Below you will find 9 crystals of 5 elements. Their Debye temperature and Young's modulus were calculated with MACE-MPA-0, and MACE was the program used.

```
crystal         structure  elastic Debye temperature (K)  Young's modulus (GPa)
Mg3SiGe2P3N3         P31m                         468.50                    109
RbLiTaNbO6            R3m                         357.46                     99
Sr3ZrTiRuO9          P3m1                         519.99                    192
Cs4NaLi3Si2O8          P1                         252.79                     41
Sn8Pb2Te8SeS         Cmmm                         181.33                     50
Na2LiGa3Se3S3        P31m                         241.44                     42
Hf2Ti4SiGeO16        I222                         486.65                    157
Al2Ga3InSb4As2         C2                         189.66                     43
HfTa2NbV2C4            Pm                         464.61                    287
```

The highest Young's modulus belongs to HfTa2NbV2C4, at 287 GPa. At the other end sits Cs4NaLi3Si2O8, whose Young's modulus of 41 GPa is the lowest in the table. As a general pattern, the Young's modulus tends to be higher where the Debye temperature is higher. Some crystals may not follow it. Not every pair follows it. Compare Cs4NaLi3Si2O8 and Sn8Pb2Te8SeS: the Debye temperature of Cs4NaLi3Si2O8 is 252.79 K, that of Sn8Pb2Te8SeS is 181.33 K, but for the Young's modulus we find 41 GPa for Cs4NaLi3Si2O8 and 50 GPa for Sn8Pb2Te8SeS, so the Young's modulus of Cs4NaLi3Si2O8 is lower. For a further exception, take Hf2Ti4SiGeO16 and HfTa2NbV2C4. You would expect Hf2Ti4SiGeO16, with the higher Debye temperature of 486.65 K against 464.61 K, to follow the trend. Its Young's modulus, however, is lower: 157 GPa for Hf2Ti4SiGeO16 compared with 287 GPa for HfTa2NbV2C4. On average, the Young's modulus is 61 GPa for the 3 crystals that contain lithium and 140 GPa for the remaining ones.